### Computed Young's modulus and elastic constant C11 for a set of crystals that contain hafnium

Calculations with HSE06 in the unnamed plane-wave code provide the Young's modulus and elastic constant C11 of 12 crystals that contain hafnium, which are set out in the table below. Unlike the other columns, the mean atomic mass is not calculated but simply follows from the formula of each crystal.

| crystal | mean atomic mass (u) | Young's modulus (GPa) | C11 (GPa) |
|---|---|---|---|
| HfTa3CN3 (Pm-3m) | 97 | 435.1 | 688 |
| HfV3C4 (Pm-3m) | 47 | 531.9 | 633 |
| ZrHf3N4 (P4/mmm) | 85 | 408.1 | 478 |
| Hf2AlN (R-3m) | 99 | 246.3 | 317 |
| HfMoSi (P-62m) | 101 | 239.3 | 309 |
| HfTaAl4 (F-43m) | 78 | 236.5 | 288 |
| HfO2 (rutile) | 70 | 283.5 | 284 |
| ZrHfAl4 (F-43m) | 63 | 241.3 | 271 |
| HfTiAl4 (F-43m) | 56 | 239.0 | 271 |
| HfTaGe (I4/mmm) | 144 | 205.8 | 220 |
| HfZn3Al3 (R-3m) | 65 | 134.6 | 188 |
| MgHfF6 (R-3) | 40 | 98.3 | 121 |

The Young's modulus and the elastic constant C11 broadly move together in this set, so that crystals with a higher Young's modulus mostly show a higher elastic constant C11 as well. ZrHfAl4 runs against this tendency: its Young's modulus of 241.3 GPa is higher than that of HfTaAl4 (236.5 GPa), yet its elastic constant C11, 271 GPa, is lower than the 288 GPa found for HfTaAl4. Within this set, HfV3C4 has the highest Young's modulus, at 531.9 GPa, whereas MgHfF6 has the lowest Young's modulus, at 98.3 GPa. Taken as a group, the 3 crystals that contain nitrogen show a mean Young's modulus of 363.2 GPa, compared with 245.6 GPa for the others.